## Computed elastic constant C44 and volume per atom of crystals of space group P4/mmm

Here you find 19 crystals of space group P4/mmm. For each of them, the elastic constant C44 and volume per atom were calculated with MACE-MPA-0 in MACE 0.3.16, and the table shows the results.

| crystal | C44 (GPa) | volume per atom (Å³) |
|---|---|---|
| Ti5Cu3 | 79.5 | 15.19 |
| CaLa2CdAg4 | 12.1 | 25.68 |
| LaAl2BiO6 | 132.5 | 11.08 |
| Al2CuRu3 | 129.8 | 13.39 |
| CoNi2PtMo4 | 132.4 | 13.65 |
| FeNi5PdRe | 115.4 | 12.19 |
| Y2ZnRh | 32.1 | 21.53 |
| PtIrW6 | 81.4 | 15.61 |
| CrAlNi6 | 136.1 | 11.18 |
| La2MnAl8 | 59.1 | 20.27 |
| Ti4NiRh5 | 50.7 | 14.59 |
| GaCuO2 | 56.4 | 10.47 |
| Sr2HfTaO6 | 60.1 | 13.78 |
| HfCo2Ge | 56.7 | 13.99 |
| Ba2LaNbCu2O8 | 42.4 | 14.10 |
| HfWC2 | 163.7 | 11.34 |
| HfAlCo2 | 95.8 | 13.60 |
| TiAl2Rh | 103.5 | 14.85 |
| MnFe4CoNi2 | 129.4 | 11.52 |

On the whole, the elastic constant C44 falls as the volume per atom rises: where the volume per atom is larger, the elastic constant C44 is mostly lower. CoNi2PtMo4 and GaCuO2 go against this tendency. The volume per atom is 13.65 Å³ for CoNi2PtMo4 and 10.47 Å³ for GaCuO2, so it is larger for CoNi2PtMo4, but the elastic constant C44 of CoNi2PtMo4 is higher: 132.4 GPa compared with 56.4 GPa. Averaged over the 4 crystals that contain lanthanum, the volume per atom comes to 17.78 Å³. The other crystals average 13.79 Å³. With 25.68 Å³, the volume per atom of CaLa2CdAg4 is the largest in this table. The volume per atom of GaCuO2, 10.47 Å³, is the smallest. The volume per atom is practically the same for CoNi2PtMo4 (13.65 Å³) and for Sr2HfTaO6 (13.78 Å³). Even so, the elastic constant C44 of CoNi2PtMo4 is 132.4 GPa and that of Sr2HfTaO6 is 60.1 GPa.